This report covers 11 crystals that contain carbon. Their minimum direct gaps were obtained from G0W0@PBE calculations carried out with VASP. Before these calculations, the structures had already been relaxed with PBEsol. We list the mean atomic mass as well, but it is fixed by the formula and not computed in these runs.

| crystal | structure | minimum direct gap (eV) | mean atomic mass (u) |
|---|---|---|---|
| LiCNO | R3m | 7.9 | 12 |
| MgB2C2 | P-3m1 | 3.9 | 14 |
| CO2 | P4_12_12 | 9.8 | 15 |
| CO2 | P3_121 | 9.3 | 15 |
| SiC2 | P-3m1 | 3.0 | 17 |
| Mg2C | antifluorite | 2.2 | 20 |
| Al4C3 | R-3m | 2.8 | 21 |
| SnC3O8 | C2 | 5.3 | 24 |
| Si2SnC3 | Cmc2_1 | 3.2 | 35 |
| ZrSiC2 | P6_3mc | 1.2 | 36 |
| TiGeC2 | P3m1 | 2.0 | 36 |

If you compare two crystals from the table, the one with the higher mean atomic mass usually has the smaller minimum direct gap. Compare SnC3O8 with SiC2. Although SnC3O8 has a higher mean atomic mass (24 u versus 17 u), its minimum direct gap is larger (5.3 eV versus 3.0 eV).